# Results for crystals of space group C2: effective electron mass, band gap and effective hole mass

The table below lists the effective electron mass, band gap and effective hole mass of 11 crystals of space group C2, which we calculate with r2SCAN in the unnamed plane-wave code.

| crystal | electron mass (mₑ) | band gap (eV) | hole mass (mₑ) |
|---|---|---|---|
| Ga2Cu2Se3S | 0.10 | 0.73 | 0.3 |
| SiC3O8 | 3.26 | 7.52 | 1.8 |
| Ge3SnS8 | 0.52 | 2.65 | 0.7 |
| Ti2SiGeO8 | 3.90 | 4.58 | 2.1 |
| Sn4Se7S | 0.28 | 1.75 | 0.5 |
| Li2Al2Te3Se | 0.37 | 2.81 | 0.5 |
| Si3CO8 | 0.52 | 6.75 | 2.2 |
| Zn2Sn2AsP3 | 0.08 | 0.99 | 0.2 |
| GeC2O6 | 0.76 | 5.28 | 2.0 |
| AlGa2Ag3Se6 | 0.11 | 0.64 | 0.3 |
| Al2Au2SeS3 | 0.34 | 2.24 | 0.7 |

- The band gap ranges from 0.64 eV for AlGa2Ag3Se6 to 7.52 eV for SiC3O8.
- Where the band gap is larger, the effective electron mass is mostly larger too.
- An exception is Si3CO8: its band gap of 6.75 eV is larger than that of Ti2SiGeO8 (4.58 eV), while its effective electron mass of 0.52 mₑ is smaller than that of Ti2SiGeO8 (3.90 mₑ).
- The same happens for Zn2Sn2AsP3 and AlGa2Ag3Se6. Here Zn2Sn2AsP3 has the larger band gap of the two, 0.99 eV against 0.64 eV for AlGa2Ag3Se6, and yet its effective electron mass is smaller, at 0.08 mₑ compared with 0.11 mₑ.
- Of the crystals in the table, 3 contain carbon. Their mean band gap is 6.52 eV, that of the others 2.05 eV.